Fermi velocity and density of states near the Fermi level of crystals of space group R-3m

I ran PBE calculations in Elk for 14 crystals of space group R-3m, and the table collects their Fermi velocity and density of states near the Fermi level. Before these calculations, the structures had been relaxed with PBEsol. The mean atomic mass is not a calculated result. It follows from the formula.

```
crystal  mean Fermi velocity (×10⁵ m/s)  DOS within 0.2 eV of the Fermi level (states/eV per atom)  mean atomic mass (u)
CeHf                              2.734                                                      2.344                   159
RuMo                              5.695                                                      0.999                    99
TiAl                              2.946                                                      1.085                    37
TaRu                              4.295                                                      1.178                   141
IrMo                              6.357                                                      0.796                   144
MgSi2                             7.835                                                      0.269                    27
ZnCu                             11.526                                                      0.273                    64
NbRu                              4.401                                                      1.234                    97
Li                                7.733                                                      0.495                     7
ZnAu                             10.895                                                      0.304                   131
CuRu                              4.024                                                      1.111                    82
IrRu                              7.067                                                      0.891                   147
TiCu                              3.376                                                      1.102                    56
VSnN2                             4.605                                                      0.360                    49
```

Sorting by density of states near the Fermi level puts the crystals roughly, but not exactly, in order of falling Fermi velocity. NbRu does not fit the trend. Compared with TiAl, its density of states near the Fermi level is higher (1.234 states/eV per atom against 1.085 states/eV per atom), while its Fermi velocity is higher (4.401 ×10⁵ m/s against 2.946 ×10⁵ m/s).

IrRu and VSnN2 likewise do not fit. Of the two, IrRu has the higher density of states near the Fermi level, 0.891 states/eV per atom as opposed to 0.360 states/eV per atom, yet I get a Fermi velocity of 7.067 ×10⁵ m/s for IrRu, which is higher than the 4.605 ×10⁵ m/s of VSnN2. Of all entries, ZnCu has the highest Fermi velocity, at 11.526 ×10⁵ m/s, and CeHf has the lowest, at 2.734 ×10⁵ m/s.